**Calculated volume per atom and density of crystals that contain indium**

Below are 12 crystals that contain indium with their volume per atom and density, calculated with LDA using CP2K. No calculation was needed for the mean atomic mass. It is fixed by each formula.

| crystal | volume per atom (Å³) | density (g/cm³) | mean atomic mass (u) |
|---|---|---|---|
| CsInSe2 (I4/mcm) | 31.09 | 5.4 | 101.42 |
| In5As3P2 (Imm2) | 26.51 | 5.4 | 86.08 |
| GaInAs2 (P3m1) | 24.90 | 5.6 | 83.60 |
| InP (WC type) | 20.70 | 5.8 | 72.90 |
| InN (rock salt) | 12.40 | 8.6 | 64.41 |
| YIn7N8 (P4/mmm) | 12.61 | 8.3 | 62.79 |
| GaIn2N3 (P3m1) | 13.91 | 6.8 | 56.90 |
| Al2In4AsPN4 (Cm) | 16.75 | 5.6 | 56.26 |
| InCuO2 (R-3m) | 13.45 | 6.5 | 52.59 |
| AlIn2N3 (Immm) | 11.07 | 7.5 | 49.77 |
| YAl2Ga2InP6 (Cm) | 22.11 | 3.6 | 48.58 |
| AlIn2B3N6 (P3m1) | 10.61 | 4.9 | 31.09 |

Ordering the crystals by rising mean atomic mass puts them roughly in order of rising volume per atom too. InN and YAl2Ga2InP6 go against this. InN has the higher mean atomic mass (64.41 u against 48.58 u), yet its volume per atom is smaller (12.40 Å³ against 22.11 Å³). Of all entries, CsInSe2 has the largest volume per atom (31.09 Å³) and AlIn2B3N6 the smallest volume per atom (10.61 Å³). The mean volume per atom is 12.89 Å³ among the 6 crystals that contain nitrogen and 23.13 Å³ among the others.

These calculations do not show whether all of these crystals can be made. Some of them exist only on paper.